Calculated band gap, density and lattice parameter a of crystals of space group Imm2 that contain nitrogen

In this exercise we work with 9 crystals of space group Imm2 that contain nitrogen, whose band gap, density and lattice parameter a were computed at the optB88-vdW level in CP2K. Unlike the other columns, the mean atomic mass comes from the chemical formula, not from the calculations.

```
crystal   mean atomic mass (u)  band gap (eV)  density (g/cm³)  a (Å)
Ti2Mo2CN                    52          0.000             6.80   4.22
Ti2WMoCN                    67          0.000             8.77   4.19
Zr2NbCN2                    53          0.000             7.23   3.25
Ti2NbCN2                    38          0.000             6.16   3.07
InB3N4                      25          0.170             3.61   2.70
YScGaN3                     41          1.048             5.57   3.24
YScInN3                     48          1.209             6.11   3.35
P3N5                        20          2.646             3.59   2.64
AlB3N4                      14          2.647             2.28   2.65
```

At the top of the range stands Ti2Mo2CN, with a lattice parameter a of 4.22 Å. At the bottom stands P3N5, with 2.64 Å. If the rows are compared pairwise, the one with the larger lattice parameter a usually also has the higher mean atomic mass. Ti2Mo2CN runs against this trend. Its lattice parameter a is larger than that of Ti2WMoCN (4.22 Å against 4.19 Å), yet its mean atomic mass is lower (52 u against 67 u).